**Table: minimum optical phonon frequency and band gap of crystals that contain sulfur**

Here are minimum optical phonon frequency and band gap for 9 crystals that contain sulfur. None of these are measured. They were calculated with PBEsol in VASP 6.6.1.

| crystal | structure | min. optical phonon at Γ (cm⁻¹) | band gap (eV) |
|---|---|---|---|
| AlGaS3 | Cc | 73.4 | 2.204 |
| GeSnS2 | R-3m | -57.9 | 0.000 |
| BaTiSO2 | Pmm2 | -66.8 | 1.379 |
| Ge4Se3S | P4/mmm | -99.3 | 0.000 |
| MgCd2S3 | P3m1 | 38.7 | 1.498 |
| MgCdS2 | R-3m | 118.5 | 1.334 |
| Ti2SeS | P-6m2 | 208.0 | 0.000 |
| Cu2SeS | P-6m2 | 91.6 | 0.000 |
| CaGeCS | Pmm2 | 82.8 | 0.217 |

Split the table in two. The 3 crystals that contain selenium have a mean band gap of 0.000 eV. The rest have a mean of 1.105 eV. In this table, minimum optical phonon frequency and band gap show no clear relation. Look for negative values in the phonon table. Each one is an imaginary frequency. Where one appears, the structure is not stable in this form.